For 8 crystals that contain yttrium, the minimum direct gaps given below were obtained from r2SCAN+rVV10 calculations performed in VASP. Structural relaxation preceded the calculations and was carried out with r2SCAN. Mean atomic masses were determined from the formulas and are not computed results.

| crystal | minimum direct gap (eV) | mean atomic mass (u) |
|---|---|---|
| Y3Au3Sb4 (I-43d) | 0.887 | 134.5 |
| Na2YAgBr6 (Fm-3m) | 3.514 | 72.2 |
| YTaS4 (C2/c) | 1.001 | 66.3 |
| YScInN3 (Imm2) | 1.967 | 48.5 |
| YScTaNbO8 (P2) | 4.338 | 44.6 |
| YSc2InN4 (Cm) | 1.775 | 43.7 |
| La2YAl3O9 (Cmmm) | 4.009 | 39.4 |
| YSc4N5 (I4/mmm) | 0.409 | 33.9 |

Sorting the crystals by minimum direct gap does not produce any clear ordering in mean atomic mass. With 4.338 eV, YScTaNbO8 shows the largest minimum direct gap of the crystals listed, whereas YSc4N5 shows the smallest minimum direct gap, 0.409 eV.